# Crystals that contain hydrogen: minimum direct gaps

For this table we took 9 crystals that contain hydrogen and ran PBEsol calculations in the unnamed code to get their minimum direct gaps. The mean atomic mass in the table was not a calculated result. It followed directly from the formula.

```
crystal                   minimum direct gap (eV)  mean atomic mass (u)
Cs2NaInH6 (Fm-3m)                             1.6                  41.0
BaNaIrH6 (F-43m)                              3.2                  39.8
InHO2 (Pnnm)                                  2.0                  37.0
KH (NiAs type)                                3.3                  20.1
AlHO2 (Cmc2_1)                                5.4                  15.0
NaOH (P2_1)                                   3.8                  13.3
KMgH3 (cubic perovskite)                      4.5                  13.3
MgH2 (CdI2 type)                              4.6                   8.8
MgH2 (Pbcn)                                   3.5                   8.8
```

On the whole, mean atomic mass and minimum direct gap pulled in opposite directions here. Where the mean atomic mass was higher, the minimum direct gap was mostly smaller. AlHO2 and MgH2 (Pbcn) were among the cases that broke the trend. With 15.0 u, AlHO2 had a mean atomic mass that was higher than the 8.8 u of MgH2 (Pbcn), and still its minimum direct gap of 5.4 eV was larger than the 3.5 eV of MgH2 (Pbcn). Looking down the minimum direct gap column, AlHO2 came out on top with 5.4 eV, while Cs2NaInH6 was at the other end with 1.6 eV.